**Band gap and effective hole mass of crystals of two elements: calculated values**

The following table gives calculated values of the band gap and effective hole mass for 12 crystals of two elements. All calculations were carried out with WC in ABINIT.

| crystal | band gap (eV) | hole mass (mₑ) |
|---|---|---|
| CsAu (CsCl type) | 0.8 | 0.138 |
| InCl (rock salt) | 1.0 | 0.271 |
| ZnS (zinc blende) | 2.0 | 0.351 |
| TlCl (rock salt) | 2.1 | 0.413 |
| BeSe (zinc blende) | 2.5 | 0.351 |
| CdF2 (fluorite) | 2.9 | 2.755 |
| NaBr (rock salt) | 4.0 | 0.979 |
| RbBr (rock salt) | 4.3 | 1.398 |
| KBr (rock salt) | 4.4 | 1.308 |
| MgO (rock salt) | 4.6 | 0.845 |
| NaCl (rock salt) | 5.0 | 1.290 |
| CsF (rock salt) | 5.4 | 1.864 |

- In most cases, a crystal with a larger band gap than another also had a larger effective hole mass.
- An exception was found in MgO and CdF2. Although the band gap was larger for MgO (4.6 eV) than for CdF2 (2.9 eV), the effective hole mass of MgO was smaller: 0.845 mₑ against 2.755 mₑ.
- The comparison of NaCl with RbBr gave one more exception. In spite of the larger band gap of NaCl, 5.0 eV compared with 4.3 eV, its effective hole mass of 1.290 mₑ was smaller than the 1.398 mₑ of RbBr.
- The largest effective hole mass in the table was that of CdF2, 2.755 mₑ, and the smallest was that of CsAu, 0.138 mₑ.